**Calculated mean nearest-neighbour distance and density for crystals that contain oxygen**

This table contains calculated values of the mean nearest-neighbour distance and density for 12 crystals that contain oxygen. The calculations were made with SevenNet-0+D3(BJ) in SevenNet. Values of the mean atomic mass derive from the formula rather than from the calculations.

```
crystal,structure,mean atomic mass (u),mean nearest-neighbour distance (Å),density (g/cm³)
ScAlCu2O4,C2/m,32.88,1.88,4.8
BaSnP2O8,C2/m,37.16,1.69,4.3
SrLaScO4,I4mm,47.93,2.15,5.5
TiSnPb2O6,Fm-3m,67.70,2.15,8.6
LuNbO4,P2_1,55.31,2.03,7.9
Hg3PClO4,P2_13,81.35,1.93,8.2
SnSiO4,Pmmm,35.13,1.88,5.7
TiO2,P6_222,26.62,1.82,2.2
Ta2O5,Cmmm,63.13,1.94,7.5
InCuO2,R-3m,52.59,1.93,6.3
CdSnO2,I4mm,65.78,2.17,6.1
Cu2O,Pn-3m,47.70,1.83,6.3
```

A mean nearest-neighbour distance of 2.17 Å is calculated for CdSnO2, the largest value in the table. The smallest, 1.69 Å, belongs to BaSnP2O8. Crystals with a larger mean nearest-neighbour distance tend to have a higher mean atomic mass as well. This does not hold for SrLaScO4 and Hg3PClO4. The mean nearest-neighbour distance of SrLaScO4 is larger, 2.15 Å against 1.93 Å, while its mean atomic mass is lower, 47.93 u against 81.35 u.